Calculated formation energy and lattice parameter a for crystals of space group F-43m

We start from a table of 13 crystals of space group F-43m. The columns give the formation energy and lattice parameter a, which were obtained from revPBE calculations run in SIESTA. The mean atomic mass needs no calculation of the electronic structure. The formula is enough to give it.

```json
[
  {"crystal": "BaSrZrRuO6", "formation energy (eV/atom)": -2.4861, "mean atomic mass (u)": 51.3, "a (Å)": 8.246},
  {"crystal": "HfGeO4", "formation energy (eV/atom)": -2.2589, "mean atomic mass (u)": 52.5, "a (Å)": 8.589},
  {"crystal": "TiGeO4", "formation energy (eV/atom)": -2.1275, "mean atomic mass (u)": 30.7, "a (Å)": 8.289},
  {"crystal": "SiGeO4", "formation energy (eV/atom)": -1.7684, "mean atomic mass (u)": 27.5, "a (Å)": 7.813},
  {"crystal": "SnSiO4", "formation energy (eV/atom)": -1.6234, "mean atomic mass (u)": 35.1, "a (Å)": 8.281},
  {"crystal": "GeSnO4", "formation energy (eV/atom)": -0.9997, "mean atomic mass (u)": 42.6, "a (Å)": 8.592},
  {"crystal": "ZnCuO2", "formation energy (eV/atom)": -0.9140, "mean atomic mass (u)": 40.2, "a (Å)": 9.242},
  {"crystal": "LaMgAlAu", "formation energy (eV/atom)": -0.4709, "mean atomic mass (u)": 96.8, "a (Å)": 7.237},
  {"crystal": "AlNiCu2", "formation energy (eV/atom)": -0.2691, "mean atomic mass (u)": 53.2, "a (Å)": 5.833},
  {"crystal": "AlCu2Ru", "formation energy (eV/atom)": -0.1568, "mean atomic mass (u)": 63.8, "a (Å)": 5.957},
  {"crystal": "TiCo4Mo", "formation energy (eV/atom)": -0.0686, "mean atomic mass (u)": 63.3, "a (Å)": 6.654},
  {"crystal": "Mg2CdPb", "formation energy (eV/atom)": 0.0280, "mean atomic mass (u)": 92.1, "a (Å)": 7.457},
  {"crystal": "Zn2CdPb", "formation energy (eV/atom)": 0.2577, "mean atomic mass (u)": 112.6, "a (Å)": 7.154}
]
```

The highest formation energy in the table belongs to Zn2CdPb (0.2577 eV/atom). The lowest belongs to BaSrZrRuO6 (−2.4861 eV/atom). Now compare mean atomic mass with formation energy. On the whole, the crystals with a higher mean atomic mass are also the ones whose formation energy is higher. An exception appears with BaSrZrRuO6 and SiGeO4. Although BaSrZrRuO6 has the higher mean atomic mass (51.3 u against 27.5 u), its formation energy of −2.4861 eV/atom is lower than the −1.7684 eV/atom of SiGeO4.